Calculated formation energy, minimum optical phonon frequency, maximum zone-centre phonon frequency without LO shift and volume per atom of crystals of space group P-4m2

Listed: formation energy, minimum optical phonon frequency, maximum zone-centre phonon frequency without LO shift and volume per atom of 15 crystals of space group P-4m2, computed with MACE-MPA-0 in MACE.

| crystal | formation energy (eV/atom) | min. optical phonon at Γ (cm⁻¹) | max. phonon at Γ, no LO shift (cm⁻¹) | volume per atom (Å³) |
|---|---|---|---|---|
| Sc2Ni3Ru3C2 | -0.296 | -41.0 | 556.5 | 12.61 |
| V3Ga2Fe3C2 | -0.199 | 72.3 | 640.9 | 11.53 |
| CrFeNi3Pt3 | -0.179 | 90.3 | 239.0 | 13.29 |
| HfTiTe4 | -0.429 | -44.2 | 154.9 | 29.02 |
| FeCo3Cu3Mo | 0.159 | 113.6 | 241.9 | 11.88 |
| NbAlO4 | -2.712 | 31.6 | 690.4 | 10.22 |
| GaInP2 | -0.310 | 80.5 | 326.5 | 23.72 |
| KTiCuN2 | -0.587 | 81.2 | 478.8 | 16.20 |
| GaInAs2 | -0.278 | 65.0 | 228.6 | 26.68 |
| Zr2TiSiO8 | -2.932 | -169.1 | 690.3 | 10.91 |
| TiCo8Mo3 | -0.034 | 24.1 | 308.9 | 12.19 |
| GaInSb2 | -0.133 | 50.2 | 191.6 | 32.86 |
| Nb2Co2SiGe | -0.456 | 139.6 | 288.7 | 15.51 |
| Ga2Fe3Mo3C2 | 0.024 | 74.8 | 645.6 | 12.36 |
| Zr2TaGeO8 | -2.807 | -108.2 | 666.8 | 11.21 |

Of all entries, NbAlO4 has the highest maximum zone-centre phonon frequency without LO shift (690.4 cm⁻¹) and HfTiTe4 the lowest (154.9 cm⁻¹). Where the volume per atom is larger, the maximum zone-centre phonon frequency without LO shift is usually lower.

Against this trend, the maximum zone-centre phonon frequency without LO shift of KTiCuN2 (478.8 cm⁻¹) is higher than that of FeCo3Cu3Mo (241.9 cm⁻¹), even though the volume per atom of KTiCuN2 (16.20 Å³) is larger than that of FeCo3Cu3Mo (11.88 Å³). One more exception concerns GaInP2 and CrFeNi3Pt3. The volume per atom is larger for GaInP2 (23.72 Å³) than for CrFeNi3Pt3 (13.29 Å³), while the maximum zone-centre phonon frequency without LO shift of GaInP2 (326.5 cm⁻¹) is higher than that of CrFeNi3Pt3 (239.0 cm⁻¹). Going down a group in the series GaInP2 326.5 cm⁻¹, GaInAs2 228.6 cm⁻¹, GaInSb2 191.6 cm⁻¹, the maximum zone-centre phonon frequency without LO shift goes down at every step. With almost equal volume per atom, 12.19 Å³ for TiCo8Mo3 and 12.36 Å³ for Ga2Fe3Mo3C2, the two still differ clearly in maximum zone-centre phonon frequency without LO shift (308.9 cm⁻¹ and 645.6 cm⁻¹). The 3 crystals that contain oxygen have a mean maximum zone-centre phonon frequency without LO shift of 682.5 cm⁻¹, the others a mean of 358.5 cm⁻¹. Negative frequencies in the table denote imaginary modes. They indicate that the structure is not stable in this form. Calculations of this kind do not show whether all of these crystals can be made. Some exist only on paper.